For 15 crystals of space group P3m1 that contain lead, the table gives the formation energy and volume per atom as obtained from PBE calculations carried out with GPAW 26.7.0. The mean atomic mass in the table is not a result of the calculations but follows directly from the chemical formula.

```
crystal,mean atomic mass (u),formation energy (eV/atom),volume per atom (Å³)
Si7PbC8,31.24,0.083,11.4
Zr2TiPb3O9,66.39,-2.410,14.2
MoSnPbC,108.47,0.881,21.4
GaSnPbH,99.16,0.192,21.8
TaSnPbC,129.72,0.709,22.1
Li6AlPb5,92.05,-0.203,22.4
Si5Ge6Pb,65.28,0.118,23.7
Ge11Pb,83.84,0.087,25.3
ZnPbS2,84.17,-0.535,26.9
Si5Ge3Pb4,98.93,0.331,27.9
SiGe7Pb4,113.77,0.241,29.5
K3NaPb8,149.82,-0.182,35.5
SiSnPb4,162.60,0.296,37.9
HgPb5Te3S3,142.96,-0.269,38.9
Pb3As4P2I4,114.68,0.128,40.6
```

As a rule, though not always, a crystal with a larger volume per atom also has a higher mean atomic mass. An exception is found in Ge11Pb and MoSnPbC, where the crystal with the larger volume per atom, Ge11Pb (25.3 Å³ against 21.4 Å³), has the lower mean atomic mass, 83.84 u against 108.47 u. One more exception involves Si5Ge3Pb4 and TaSnPbC. If we compare the two, the volume per atom of Si5Ge3Pb4 is larger, 27.9 Å³ against 22.1 Å³. Its mean atomic mass, however, is lower: 98.93 u for Si5Ge3Pb4 and 129.72 u for TaSnPbC. The volume per atom ranges from 11.4 Å³ for Si7PbC8 to 40.6 Å³ for Pb3As4P2I4. Averaged over the 3 crystals that contain carbon, the volume per atom is 18.3 Å³. For the remaining crystals the mean is 28.7 Å³.